This table gathers calculated electron affinity and minimum direct gap for 6 sheets that contain nitrogen. The calculations were done in VASP with r2SCAN. All structures used here had first been relaxed with PBE.

| crystal | electron affinity (eV) | minimum direct gap (eV) |
|---|---|---|
| TiBrN | 5.7 | 0.91 |
| Sn2BrN | 4.8 | 0.94 |
| SnBrN | 4.9 | 1.80 |
| GeBrN | 4.9 | 1.87 |
| ZrBrN | 4.6 | 2.21 |
| HfBrN | 3.9 | 2.53 |

The minimum direct gap spans from 0.91 eV for TiBrN to 2.53 eV for HfBrN. As a rule of thumb for this table, the electron affinity is smaller in crystals whose minimum direct gap is larger. GeBrN and Sn2BrN go against this. Although GeBrN has the larger minimum direct gap of the two, 1.87 eV against 0.94 eV, its electron affinity is larger, 4.9 eV against 4.8 eV.